### Results for crystals that contain iron: maximum atomic spin moment and formation energy

The following table gives the maximum atomic spin moment and formation energy of 9 crystals that contain iron, as calculated in VASP with PBE+U. The mean atomic mass column follows from the chemical formula and does not depend on the calculations.

| crystal | max. spin moment of an atom (μB) | formation energy (eV/atom) | mean atomic mass (u) |
|---|---|---|---|
| GdMn4Fe2Sn6 (Cmm2) | 7.05 | -0.11 | 92.38 |
| VFe6AgO12 (P-1) | 4.28 | -1.57 | 34.29 |
| FeCu4F7 (F-43m) | 4.30 | -1.66 | 36.92 |
| KMn4Fe3O12 (Im-3) | 4.26 | -1.72 | 30.92 |
| Cr4Fe7CoO16 (P-4m2) | 4.29 | -1.92 | 32.64 |
| Cd2FeSiO5 (P4/nmm) | 3.74 | -2.07 | 43.19 |
| VAl2Fe3O8 (C2/m) | 3.74 | -2.39 | 28.60 |
| Cs3FeCu2F9 (P4/mmm) | 4.35 | -2.48 | 50.18 |
| Na2FeCuF6 (P2_1/c) | 3.73 | -2.53 | 27.94 |

Of the crystals in the table, GdMn4Fe2Sn6 has the largest maximum atomic spin moment, at 7.05 μB, and Na2FeCuF6 has the smallest, at 3.73 μB. In most cases, a larger maximum atomic spin moment goes together with a higher mean atomic mass. One exception: Cr4Fe7CoO16 has a larger maximum atomic spin moment than Cd2FeSiO5 (4.29 μB against 3.74 μB), while the mean atomic mass of Cr4Fe7CoO16 is lower (32.64 u against 43.19 u).